I ran r2SCAN calculations in VASP for 12 crystals that contain oxygen. The table gives their band gaps. The structures were not relaxed with the method used here. That step was done with LDA. The mean atomic mass is not a result of the calculations. It follows from the formula.

| crystal | structure | band gap (eV) | mean atomic mass (u) |
|---|---|---|---|
| Li2S3N2O3 | C2 | 0.5 | 18.6 |
| CaO | rock salt | 4.2 | 28.0 |
| V2CO | R-3m | 0.0 | 32.5 |
| Sr2TiNbO6 | P4/mmm | 0.0 | 41.2 |
| HfTiFe2O6 | R3 | 0.0 | 43.4 |
| BaCaZr2O6 | P4/mmm | 3.9 | 45.6 |
| Sr2HfTiO6 | P4/m | 3.0 | 49.8 |
| TaNbO5 | Pmn2_1 | 2.4 | 50.6 |
| TiMn2AuO4 | Pmmm | 0.0 | 52.3 |
| LaTaO4 | P2_1/c | 4.0 | 64.0 |
| MgSnBi2O6 | R3 | 3.5 | 65.7 |
| Sr2TaBiO6 | P4/mmm | 0.0 | 66.1 |

I see no clear relation between band gap and mean atomic mass in this table.

Whether every crystal here can be made is a separate question. These calculations do not answer it, and some of the crystals exist only on paper.